The Debye temperature and elastic constant C12 of 10 crystals that contain lead were obtained from SevenNet-l3i5 calculations run in SevenNet 0.13.0, and the results are tabulated here.

```
crystal           structure  elastic Debye temperature (K)  C12 (GPa)
MnAlPb               P4/nmm                            236         23
PbBiO3     cubic perovskite                            281         57
NbAlPb2O6            P4/mmm                            471        100
CaHf2PbO6            P4/mmm                            436         82
Si4PbC5                 R3m                            624        139
Sr2TiPbO6             Fm-3m                            441         92
Zn2GePbO6                R3                            423        139
Cs2Pb3Bi               R-3m                             97         18
CaPbF4                 R-3m                            299         50
Ti2SnPbO6               R-3                            316         71
```

No crystal in the table had a Debye temperature above that of Si4PbC5, which was 624 K, or below that of Cs2Pb3Bi, which was 97 K. Crystals with a higher elastic constant C12 mostly had a higher Debye temperature as well. Zn2GePbO6 and Sr2TiPbO6 went against this. With an elastic constant C12 of 139 GPa, Zn2GePbO6 exceeded Sr2TiPbO6, at 92 GPa, yet the Debye temperature of Zn2GePbO6 was 423 K and thus lower than the 441 K of Sr2TiPbO6.